For this entry we calculated the lattice parameters a of 14 crystals of space group R3m that contain tellurium, using vdW-DF-C09 as implemented in SIESTA. No calculation is needed for the mean atomic mass: it follows from the chemical formula.

```
crystal      a (Å)  mean atomic mass (u)
BiSbTe3     4.3761                142.71
Hg4SnTeSe4  4.1249                136.46
InSb3Te6    4.3171                124.57
InSbTe3     4.2857                123.88
GaSbTe3     4.1480                114.86
In2TeSe     4.1949                109.05
ZnCdTe2     4.4798                108.25
In2Ge2Te4S  4.1665                101.93
Ge2As2Te4S  4.0516                 93.06
Ga2TeSe     3.9582                 86.50
Sc2Ge2Te4S  4.0135                 86.40
NbTeS       3.4904                 84.19
Mg4SnTeSe4  4.0063                 65.94
Al2TeSe     3.9319                 65.13
```

Of all the entries, ZnCdTe2 has the largest lattice parameter a, at 4.4798 Å, and NbTeS has the smallest, at 3.4904 Å. If you sort by mean atomic mass, you will see the lattice parameter a climb along with it for most of the crystals, though not for every one. Take Hg4SnTeSe4 (mean atomic mass 136.46 u, lattice parameter a 4.1249 Å) and ZnCdTe2 (mean atomic mass 108.25 u, lattice parameter a 4.4798 Å). The first has the higher mean atomic mass, but its lattice parameter a is smaller, which goes against the trend. If we take only the 4 crystals that contain sulfur, the lattice parameter a averages 3.9305 Å. Over the remaining crystals it averages 4.1823 Å.